## Table of lattice parameter a and density of states near the Fermi level for crystals of space group P-6m2 that contain nitrogen

The following lattice parameter a and density of states near the Fermi level of 9 crystals of space group P-6m2 that contain nitrogen were calculated with VASP at the r2SCAN+rVV10 level. Mean atomic masses are taken from the formulas, not from the calculations.

```
crystal  a (Å)  DOS within 0.2 eV of the Fermi level (states/eV per atom)  mean atomic mass (u)
InBN2     3.29                                                      0.112                  38.4
ZrTiN2    3.06                                                      0.279                  41.8
ZrVN2     2.97                                                      0.482                  42.5
ZrCrN2    3.06                                                      0.342                  42.8
Al2IN     3.20                                                      0.155                  48.7
ZnSnN2    3.43                                                      0.231                  53.0
Ga2IN     3.27                                                      0.154                  70.1
ZrHfN2    3.15                                                      0.255                  74.4
TaW2N3    2.88                                                      0.401                  98.4
```

As a rule, though not strictly, the lattice parameter a falls as the density of states near the Fermi level rises in this table. The tendency does not hold for ZnSnN2 and Ga2IN. With a higher density of states near the Fermi level (0.231 states/eV per atom against 0.154 states/eV per atom), ZnSnN2 still has a larger lattice parameter a (3.43 Å against 3.27 Å).